Here we collect 7 niobium-doped crystals that contain iridium and list their distance to the site's neighbours and substitution energy. All values were calculated with PBEsol, using the unnamed code.

| crystal | crystal structure | defect | mean distance to neighbours (Å) | substitution energy (eV) |
|---|---|---|---|---|
| TiIr3 | Cu3Au type | Nb-doped, cell of 32 atoms | 2.7262 | 0.335 |
| TaAl4Ir5 | P4/mmm | Nb-doped, cell of 40 atoms | 2.8525 | 0.050 |
| IrO2 | P4_2/mnm | Nb-doped, cell of 24 atoms | 1.9808 | −5.201 |
| Ti3In3Ir2 | P-62m | Nb-doped, cell of 24 atoms | 2.9026 | 0.814 |
| VIr3 | Cu3Au type | Nb-doped, cell of 32 atoms | 2.7216 | −0.362 |
| VIr | P4/mmm | Nb-doped, cell of 32 atoms | 2.7380 | 0.045 |
| Ir | fcc | Nb-doped, cell of 36 atoms | 2.7158 | −2.040 |

In most cases, going to a crystal with a higher substitution energy also brings a larger distance to the site's neighbours. The tendency does not hold everywhere. Take Nb-doped TiIr3 and Nb-doped TaAl4Ir5: Nb-doped TiIr3 has the higher substitution energy, 0.335 eV against 0.050 eV, but its distance to the site's neighbours of 2.7262 Å is smaller than the 2.8525 Å of Nb-doped TaAl4Ir5. Of all the crystals listed, Nb-doped Ti3In3Ir2 has the largest distance to the site's neighbours (2.9026 Å) and Nb-doped IrO2 the smallest (1.9808 Å). The defects are neutral, and their energies are for atoms exchanged with the pure elements.